We calculate the minimum direct gap, lattice parameter a and Young's modulus of 10 crystals of space group P-6m2 that contain selenium. We use PBE+D3(BJ) and run the calculations in the unnamed plane-wave code. The table below shows the results.

\begin{tabular}{lrrr}
\hline
crystal & minimum direct gap (eV) & a (Å) & Young's modulus (GPa) \\
\hline
WTeSe & 0.726 & 3.385 & 104.05 \\
WMoTe2Se2 & 0.532 & 3.388 & 101.40 \\
MoTeSe & 0.670 & 3.384 & 97.04 \\
GaInTeSe & 0.289 & 4.056 & 38.87 \\
Ga2SeS & 1.074 & 3.684 & 49.98 \\
GaSe & 0.804 & 3.773 & 48.19 \\
In2SeS & 0.497 & 3.958 & 38.08 \\
WMoSe4 & 1.333 & 3.278 & 102.95 \\
InSe & 0.293 & 4.036 & 37.83 \\
Al2SeS & 2.329 & 3.638 & 48.42 \\
\hline
\end{tabular}

The lattice parameter a and the Young's modulus tend to move in opposite directions. A larger lattice parameter a usually goes with a lower Young's modulus. An exception is WTeSe against MoTeSe: WTeSe has the larger lattice parameter a of the two (3.385 Å against 3.384 Å), yet its Young's modulus of 104.05 GPa is higher than that of MoTeSe (97.04 GPa). Replace one element by the next one down its group: Al2SeS 48.42 GPa, Ga2SeS 49.98 GPa, In2SeS 38.08 GPa. The Young's modulus follows no single direction.